## Crystals that contain hafnium and their calculated band gap and volume per atom

The following table summarises the band gap and volume per atom of 16 crystals that contain hafnium, each calculated with rVV10 as implemented in Quantum ESPRESSO 7.5.

```
crystal                band gap (eV)  volume per atom (Å³)
HfC (P6_3/mmc)                 0.000                15.099
Hf2HC (R-3m)                   0.000                12.486
HfN (rock salt)                0.000                11.945
Hf3Te2 (I4/mmm)                0.000                25.455
HfTe2 (P6_3/mmc)               0.000                31.600
HfSe2 (P6_3/mmc)               0.000                25.662
Hf2Cd (I4/mmm)                 0.000                22.112
ZrHfTe2Se2 (P2/m)              0.000                28.877
HfPtS4 (P2/m)                  0.679                21.050
HfS2 (CdI2 type)               0.982                22.610
MgHfAs2 (I-42d)                1.185                28.364
HfPtSi (half-Heusler)          1.214                19.396
HfSnO4 (Cmmm)                  2.017                12.861
HfCl4 (P2/c)                   3.752                26.716
HfSi2O6 (C222)                 4.435                17.334
HfO2 (P4_2/nmc)                4.587                11.397
```

Among the crystals in the table, HfTe2 has the largest volume per atom (31.600 Å³) and HfO2 has the smallest volume per atom (11.397 Å³). No clear trend links the volume per atom to the band gap in this table. If the table is split into the 3 crystals that contain tellurium and the others, the mean volume per atom is 28.644 Å³ for the first group and 19.002 Å³ for the second.